Worked example: mean nearest-neighbour distance and formation energy of crystals that contain tellurium

The values in the table are not measured but calculated: mean nearest-neighbour distance and formation energy for 16 crystals that contain tellurium, obtained with PBE+D3(BJ) in VASP 6.6.1. The mean atomic mass is taken from the formula, not computed in the calculations.

```
crystal       structure  mean atomic mass (u)  mean nearest-neighbour distance (Å)  formation energy (eV/atom)
InPTe2S2             C2                  77.5                               2.3068                     −0.1333
InSbTe3             P-1                 123.9                               2.9807                     −0.1871
Mo2PTe2            R-3m                  95.6                               2.5673                     −0.1885
GeSnTeSe3          P3m1                  92.6                               2.7012                     −0.1906
NaGaTeSe           P3m1                  74.8                               2.6809                     −0.1943
Sn4Te3SeS4           Pm                  88.7                               2.6019                     −0.1966
Bi4Te3Se3          C2/m                 145.6                               2.9628                     −0.3056
Ga3In5Te3Se5         Cm                  97.6                               2.6155                     −0.3913
Mo2TeSe2S          P3m1                  84.9                               2.5222                     −0.6297
Ta2TeSe3           P3m1                 121.1                               2.6277                     −0.6747
VTeBrCl            Imm2                  73.5                               2.4921                     −0.7125
ZrHfTiTe6            R3                 120.4                               2.8062                     −0.7872
NbVTeS3            P3m1                  61.3                               2.4580                     −0.9087
ZrTiTe2N            R3m                  81.7                               2.4750                     −1.1028
Hf3TeSe5             R3                 117.5                               2.6850                     −1.2436
La4Te3S3            R3m                 103.5                               3.0060                     −1.7509
```

On the whole, a higher mean atomic mass goes with a larger mean nearest-neighbour distance in this table. Not every pair follows this. Although Mo2PTe2 has a higher mean atomic mass than NaGaTeSe (95.6 u against 74.8 u), its mean nearest-neighbour distance is smaller (2.5673 Å against 2.6809 Å). In this set, no crystal has a mean nearest-neighbour distance above that of La4Te3S3 (3.0060 Å), and none has one below that of InPTe2S2 (2.3068 Å).